Using SIESTA, I obtained the gap between filled and empty levels and defect formation energy of 10 point defects in crystals that contain indium at the PBEsol level. These calculated values are listed in the table.

| crystal | crystal structure | defect | gap between filled and empty levels (eV) | defect formation energy (eV) |
|---|---|---|---|---|
| ScInN2 | P4/mmm | N-on-In antisite, cell of 32 atoms | 0.391 | 4.1 |
| Al2GaIn2P5 | I-4m2 | P vacancy (next to 4 Al), cell of 29 atoms | 0.000 | 4.1 |
| ScInO3 | R32 | In-on-Sc antisite, cell of 40 atoms | 2.682 | 5.2 |
| ScZnInO4 | R3m | O interstitial, +3% biaxial strain in the (0001) plane, cell of 29 atoms | 1.476 | 0.7 |
| AlInAsP | Cc | As-on-P antisite, cell of 32 atoms | 1.368 | 0.2 |
| Sc5In2N7 | C2/m | In vacancy, cell of 27 atoms | 0.000 | 4.8 |
| GaIn3O6 | R3 | In vacancy (site 2 of 3), cell of 39 atoms | 0.031 | 8.8 |
| Sc5InN6 | Cmmm | Sc vacancy (site 1 of 3), cell of 23 atoms | 0.000 | 9.6 |
| AlGa2InP4 | I-42m | Li interstitial, cell of 33 atoms | 0.000 | 0.5 |
| Sc2InN3 | P2_1/m | N vacancy (next to 1 In and 5 Sc), cell of 23 atoms | 0.000 | 3.8 |

The defect formation energy and the gap between filled and empty levels show no consistent relation across these crystals.

The defects considered here carry no charge. Their energies are referenced to the pure elements, with which atoms are exchanged.